Computed Debye temperature, density and mean nearest-neighbour distance for selected crystals that contain palladium

In the table, 8 crystals that contain palladium appear with their Debye temperature, density and mean nearest-neighbour distance. Each value was calculated with MEAM in LAMMPS.

| crystal | elastic Debye temperature (K) | density (g/cm³) | mean nearest-neighbour distance (Å) |
|---|---|---|---|
| Pd8Mo (I4/mmm) | 297 | 11.850 | 2.7468 |
| FePd3 (I4/mmm) | 282 | 10.937 | 2.7052 |
| NiPd (WC type) | 358 | 10.376 | 2.6507 |
| NiPd (C2/m) | 345 | 10.482 | 2.5867 |
| Co5Pd3 (Amm2) | 517 | 10.125 | 2.5865 |
| Ni5Pd2 (C2/m) | 389 | 9.824 | 2.5677 |
| NiPd (P4/nmm) | 354 | 10.578 | 2.5621 |
| Ni6Pd (Immm) | 432 | 9.395 | 2.4847 |

At one end of the range stood Co5Pd3, with a Debye temperature of 517 K, the highest Debye temperature in the table. At the other end stood FePd3, with 282 K. The table showed a tendency for the Debye temperature to be lower in crystals whose density was higher. This did not hold for Pd8Mo and FePd3. Although the density was higher for Pd8Mo (11.850 g/cm³) than for FePd3 (10.937 g/cm³), the Debye temperature of Pd8Mo (297 K) was higher than that of FePd3 (282 K).